For 8 crystals that contain indium we calculated the mean nearest-neighbour distance and density with SevenNet-l3i5, using SevenNet, and the results are collected in the following table. The mean atomic mass simply follows from each formula and does not come from the calculations.

```
crystal           structure  mean nearest-neighbour distance (Å)  density (g/cm³)  mean atomic mass (u)
Ba2InSbO6             Fm-3m                               2.2242              6.8                    61
InCoO3     cubic perovskite                               2.0085              7.2                    44
ZnIn2Te4             spinel                               2.8074              5.9                   115
InAg                     Pm                               2.9477              8.6                   111
InAlN2                 R-3m                               2.1622              6.5                    42
InCuTe2               I-42d                               2.6701              5.8                   108
In2CdSe4             spinel                               2.7220              5.6                    94
TaInO4               Cmc2_1                               2.0027              7.2                    60
```

InAg has the largest mean nearest-neighbour distance here, 2.9477 Å, while TaInO4 has the smallest mean nearest-neighbour distance, 2.0027 Å. Crystals with a higher mean atomic mass mostly have a larger mean nearest-neighbour distance as well. TaInO4 and InAlN2 go against this. Although TaInO4 has the higher mean atomic mass of the two, 60 u against 42 u, its mean nearest-neighbour distance is smaller, 2.0027 Å against 2.1622 Å.